This table gathers calculated density of states near the Fermi level, maximum atomic spin moment and Fermi velocity for 10 crystals of the Cu3Au type. The calculations were done in GPAW 26.7.0 with PBEsol. All structures used here had first been relaxed with PBE.

```
crystal  DOS within 0.2 eV of the Fermi level (states/eV per atom)  max. spin moment of an atom (μB)  mean Fermi velocity (×10⁵ m/s)
Co3Rh                                                        1.346                               1.8                            2.80
Co3Pd                                                        1.154                               1.8                            2.88
Co3Ag                                                        1.191                               1.8                            2.89
Co3Cu                                                        1.134                               1.7                            2.84
AlCo3                                                        1.612                               1.3                            1.52
Ni3Pt                                                        1.646                               0.8                            2.53
FeCo3                                                        1.061                               2.6                            3.30
Co3Ru                                                        1.607                               1.0                            2.73
FeAg3                                                        1.630                               3.0                            2.10
FePt3                                                        1.115                               3.2                            3.11
```

Of the crystals in the table, Ni3Pt has the highest density of states near the Fermi level, at 1.646 states/eV per atom, and FeCo3 has the lowest density of states near the Fermi level, at 1.061 states/eV per atom. As a rule of thumb for this table, the density of states near the Fermi level is lower in crystals whose Fermi velocity is higher. Not every pair fits. Co3Ag has a Fermi velocity of 2.89 ×10⁵ m/s and Co3Cu one of 2.84 ×10⁵ m/s, so the Fermi velocity of Co3Ag is higher, but the density of states near the Fermi level of Co3Ag is higher: 1.191 states/eV per atom, compared with 1.134 states/eV per atom for Co3Cu. We find a further case in Ni3Pt and AlCo3. With 2.53 ×10⁵ m/s, the Fermi velocity of Ni3Pt is higher than the 1.52 ×10⁵ m/s of AlCo3, yet the density of states near the Fermi level of Ni3Pt, 1.646 states/eV per atom, is higher than that of AlCo3, 1.612 states/eV per atom.